**Calculated distance to the site's neighbours and density of states near the Fermi level of point defects in crystals that contain tin**

This table covers 9 point defects in crystals that contain tin. The columns give distance to the site's neighbours and density of states near the Fermi level, calculated with LDA in CP2K 2026.2.

```
crystal,crystal structure,defect,mean distance to neighbours (Å),DOS within 0.4 eV of the Fermi level (states/eV per atom)
SnO,–,"5.56% N, sheet",2.1663,0.16
Si4Ge3Sn,P3m1,6.25% Al,2.4088,0.09
Si2Ge3Sn,P3m1,"Al-doped, cell of 24 atoms",2.4331,0.12
Si5Sn,P-3m1,"Al-doped, cell of 36 atoms",2.4941,0.10
ZrSnSe2S2,–,"16.7% Al, sheet",2.5164,0.23
GeSn,P3m1,"As-doped, cell of 24 atoms",2.6235,0.17
MoSnSe4,P-6m2,"Sb-doped, cell of 24 atoms",2.7502,0.33
Sn,P6_3/mmc,3.12% Sb,2.8514,0.13
Zr4Ge3Sn,P3m1,"16.7% Sb, +2.4% biaxial strain in the (0001) plane",2.8902,0.79
```

A larger distance to the site's neighbours mostly goes with a higher density of states near the Fermi level. Compare Al-doped Si5Sn and SnO with 5.56% N. For Al-doped Si5Sn, the distance to the site's neighbours is 2.4941 Å, for SnO with 5.56% N it is 2.1663 Å. So the distance to the site's neighbours of Al-doped Si5Sn is larger. But the density of states near the Fermi level of Al-doped Si5Sn, 0.10 states/eV per atom, is lower than that of SnO with 5.56% N, 0.16 states/eV per atom. Zr4Ge3Sn with 16.7% Sb has the largest distance to the site's neighbours in the table, 2.8902 Å. The smallest distance to the site's neighbours belongs to SnO with 5.56% N, with 2.1663 Å.